The table below lists the band gaps of 10 crystals that contain indium, calculated with r2SCAN+D3(BJ) in GPAW 26.7.0. The structures used here come from an earlier relaxation with PBEsol, not with the method used for these values. The mean atomic mass in the table is not a result of the calculations. It follows directly from the formula.

| crystal | band gap (eV) | mean atomic mass (u) |
|---|---|---|
| Al2InAs3 (I-4m2) | 1.6 | 66 |
| AlIn2AsP2 (I-4m2) | 1.4 | 66 |
| InAlN2 (P3m1) | 1.4 | 42 |
| InP (zinc blende) | 1.1 | 73 |
| AlGa3InAs5 (C2) | 1.0 | 73 |
| AlGa2In2As5 (Imm2) | 0.7 | 77 |
| AlInCu2Se4 (I-4) | 0.7 | 73 |
| In4As3P (P-43m) | 0.3 | 89 |
| NaInTe2 (R-3m) | 0.3 | 98 |
| InAg (P4/mmm) | 0.0 | 111 |

On the whole, the band gap tends to be smaller where the mean atomic mass is higher. Compare Al2InAs3 and InAlN2: the mean atomic mass is higher for Al2InAs3 (66 u, against 42 u), but the band gap is larger (1.6 eV, against 1.4 eV). Taking the 6 crystals that contain aluminium on their own, their band gap averages 1.1 eV, against 0.4 eV for the rest.